## Computed values for crystals that contain tin: mean nearest-neighbour distance, formation energy and density

For 15 crystals that contain tin, we collect here the mean nearest-neighbour distance, formation energy and density as calculated with r2SCAN using VASP. The mean atomic mass is included for reference. It follows from the formula and is not an outcome of the calculations.

```
crystal,mean nearest-neighbour distance (Å),formation energy (eV/atom),mean atomic mass (u),density (g/cm³)
Si4Ge3Sn2C (Cm),2.2837,0.2944,58.0,4.547
MoSn2 (P6_222),2.8992,0.2286,111.1,9.460
Cu2AuSn (P-6m2),2.5378,0.1033,110.7,10.440
ZnCuAgSnSe4 (I-4),2.4771,-0.4434,83.9,5.648
HfSnTe4 (Imma),2.9039,-0.5308,134.6,6.702
PbSnS2 (Pmmm),2.9240,-0.5310,97.5,6.318
ZnSn3O4 (Cmmm),2.2829,-0.8923,60.7,7.086
KLiSn4Br10 (I422),2.8665,-1.1639,82.5,4.388
Cs3Sn2PbI9 (P-3m1),3.3768,-1.2357,132.4,4.479
K2SnCl6 (P2_1/c),2.6139,-1.7084,45.5,2.672
LaSn2BiO6 (R-3),2.1774,-1.7378,68.1,6.782
GeSnO4 (Pmmm),1.9474,-1.7914,42.6,6.536
RbSn4P3O12 (F-43c),1.7258,-2.1223,42.3,3.914
HfSiGeSnO8 (Cmm2),1.8621,-2.5236,43.8,7.005
HfTaSnO6 (Imm2),2.1466,-2.7491,63.8,9.854
```

The mean nearest-neighbour distance spans from 1.7258 Å for RbSn4P3O12 up to 3.3768 Å for Cs3Sn2PbI9. There is a general trend for the mean nearest-neighbour distance to be larger where the mean atomic mass is higher. LaSn2BiO6 does not fit this tendency: its mean atomic mass is higher than that of K2SnCl6 (68.1 u against 45.5 u), yet its mean nearest-neighbour distance is smaller (2.1774 Å against 2.6139 Å). These calculations cannot show whether all of the crystals here can be made, and a few of them exist only on paper so far.